Each row of the table belongs to one of 10 crystals of space group Cmcm and shows its density and maximum zone-centre phonon frequency without LO shift, as MACE 0.3.16 calculates them with MACE-MPA-0.

```
crystal    density (g/cm³)  max. phonon at Γ, no LO shift (cm⁻¹)
V3Mo                  7.40                                   286
InCd2O                7.38                                   296
CuBiSCl2              5.46                                   328
LaTi2NbO7             5.21                                   610
MoB                   8.53                                   675
TaCuO3                5.78                                   781
CaSeO4                3.44                                   839
Y3NbO7                5.23                                   866
MgVO3                 2.80                                   939
RbClO4                2.49                                  1022
```

The density and the maximum zone-centre phonon frequency without LO shift tend to move in opposite directions: a higher density usually comes with a lower maximum zone-centre phonon frequency without LO shift. MoB runs against this tendency: its density is higher than that of InCd2O (8.53 g/cm³ against 7.38 g/cm³), yet its maximum zone-centre phonon frequency without LO shift is higher (675 cm⁻¹ against 296 cm⁻¹). The lowest density belongs to RbClO4 (2.49 g/cm³), the highest density to MoB (8.53 g/cm³). The 7 crystals that contain oxygen have a mean density of 4.62 g/cm³, the others a mean of 7.13 g/cm³.